## Films with (11-20) faces: calculated surface energy and electron affinity

The table lists the surface energy and electron affinity of 14 films with (11-20) faces, calculated with r2SCAN in the unnamed plane-wave code.

| crystal | crystal structure | film | surface energy (J/m²) | electron affinity (eV) |
|---|---|---|---|---|
| LiNbO3(11-20) | R3c | 5.1 Å | 1.0 | 2.576 |
| Zn4CdTeSe4(11-20) | R3m | 4.1 Å | 0.2 | 3.216 |
| RbSbF6(11-20) | R-3 | 3.9 Å | 0.1 | 3.306 |
| HfCdO3(11-20) | R3c | 5.5 Å | 1.3 | 3.648 |
| MgZnO2(11-20) | R-3m | 7.5 Å | 2.1 | 3.654 |
| InP(11-20) | wurtzite | 8.4 Å | 0.6 | 3.759 |
| PbTe(11-20) | NiAs type | 9.0 Å | 0.3 | 3.789 |
| GaInSb2(11-20) | P3m1 | 9.1 Å | 0.4 | 3.814 |
| AlInCu2O4(11-20) | P-3m1 | 6.2 Å | 0.8 | 3.938 |
| AlBSb2(11-20) | R3m | 4.0 Å | 0.5 | 4.042 |
| GaInBiAs(11-20) | R3m | 6.6 Å | 0.5 | 4.277 |
| Al3As2P(11-20) | P3m1 | 10.0 Å | 0.9 | 4.479 |
| Si3Ge2SnC2(11-20) | P3m1 | 9.1 Å | 0.9 | 4.485 |
| GaAgBrN(11-20) | R3m | 10.0 Å | 0.3 | 5.545 |

Of all entries, GaAgBrN(11-20) has the largest electron affinity, 5.545 eV, and LiNbO3(11-20) the smallest, 2.576 eV. The electron affinity does not follow the surface energy in any clear way here. A mean electron affinity of 4.545 eV holds for the 3 crystals that contain gallium, and a mean of 3.717 eV for all others.